Computed mean nearest-neighbour distance, elastic constant C33 and minimum optical phonon frequency of crystals of three elements

Here you find 10 crystals of three elements. For each of them, the mean nearest-neighbour distance, elastic constant C33 and minimum optical phonon frequency were calculated with PBEsol in the unnamed plane-wave code, and the table shows the results.

| crystal | structure | mean nearest-neighbour distance (Å) | C33 (GPa) | min. optical phonon at Γ (cm⁻¹) |
|---|---|---|---|---|
| NaLi4F5 | I4/mmm | 1.9688 | 121 | 106.37 |
| NiIrSn4 | P4/mmm | 2.6988 | 174 | 81.25 |
| Nb2Mo3N5 | P-6m2 | 2.1778 | 767 | 95.15 |
| CaZnO2 | R-3m | 2.2385 | 244 | 88.71 |
| CaAl2Te4 | P-42m | 2.6903 | 35 | 45.80 |
| ZrTiGe | P-62m | 2.6745 | 195 | 137.53 |
| TaAlIr2 | P4/mmm | 2.6362 | 424 | 104.83 |
| Ti2Al5Mo | P4/mmm | 2.7374 | 203 | 140.31 |
| Cu2ClF | P4/mmm | 2.2259 | 190 | −98.59 |
| Ti5AlSb2 | I4/mcm | 2.6894 | 220 | 79.98 |

If you sort the crystals by minimum optical phonon frequency, the elastic constant C33 column shows no clear pattern. If you split the table into the 3 crystals that contain titanium and the rest, the mean minimum optical phonon frequency is 119.27 cm⁻¹ for the first group and 60.50 cm⁻¹ for the second. With 140.31 cm⁻¹, the minimum optical phonon frequency of Ti2Al5Mo is the highest in this table. The minimum optical phonon frequency of Cu2ClF, −98.59 cm⁻¹, is the lowest. The table writes imaginary phonon frequencies as negative numbers. Any such entry tells us that this form of the structure is not stable.